We calculated the degrees of spin polarisation near the Fermi level of 9 crystals that contain chromium with LDA, using CP2K, and collected the results in the table below. Prior to these calculations, the structures were relaxed with rev-vdW-DF2. Values of the mean atomic mass were taken from the formula of each crystal rather than from the calculations.

| crystal | structure | mean atomic mass (u) | degree of spin polarisation (%) |
|---|---|---|---|
| CrPTe3 | C2/m | 93 | 4.5 |
| MnCrP2S6 | C2 | 36 | 37.1 |
| CrTe2 | P-3m1 | 102 | 48.9 |
| CrPI | P-6m2 | 70 | 57.5 |
| CrPI | R3m | 70 | 92.1 |
| CrBiS2Br2 | Pmm2 | 81 | 99.9 |
| CrCuTe2 | P-4m2 | 93 | 100.0 |
| Cr2PIBr2 | Pmm2 | 70 | 100.0 |
| CrBr2 | CdI2 type | 71 | 100.0 |

The 3 crystals that contain bromine had a mean degree of spin polarisation near the Fermi level of 100.0 %, compared with 56.7 % for the others. We found no systematic connection between the degree of spin polarisation near the Fermi level and the mean atomic mass here.